The table lists Debye temperature and bulk modulus for 11 crystals of space group Pm-3m. All values were calculated with r2SCAN in VASP.

| crystal | elastic Debye temperature (K) | bulk modulus (GPa) |
|---|---|---|
| MgCd3O4 | 426.22 | 151.76 |
| K8Se3S | 201.69 | 18.34 |
| Y3TlP4 | 339.00 | 83.82 |
| CaMg3Se4 | 380.63 | 61.80 |
| Hf3MoC4 | 587.94 | 274.24 |
| AlIn3N4 | 580.37 | 201.43 |
| Ca3SiN | 487.08 | 62.07 |
| Y3AlP4 | 445.82 | 87.69 |
| BaB6 | 830.63 | 149.62 |
| TiAl3N4 | 1113.99 | 276.44 |
| Sc3MnS4 | 494.83 | 100.88 |

For the Debye temperature, K8Se3S marks the low end of the table and TiAl3N4 the high end. As a tendency, a higher bulk modulus goes with a higher Debye temperature. The tendency does not hold for MgCd3O4 and Ca3SiN. MgCd3O4 has a higher bulk modulus (151.76 GPa vs. 62.07 GPa). Its Debye temperature is nonetheless lower (426.22 K vs. 487.08 K). AlIn3N4 and BaB6 are another exception. AlIn3N4 has the higher bulk modulus, at 201.43 GPa against 149.62 GPa. Yet its Debye temperature is lower, at 580.37 K against 830.63 K. With a bulk modulus of 274.24 GPa, Hf3MoC4 nearly matches TiAl3N4 at 276.44 GPa. The Debye temperature is 587.94 K for Hf3MoC4 but 1113.99 K for TiAl3N4. Averaged over the 3 crystals that contain nitrogen, the Debye temperature is 727.15 K. The remaining crystals give 463.35 K.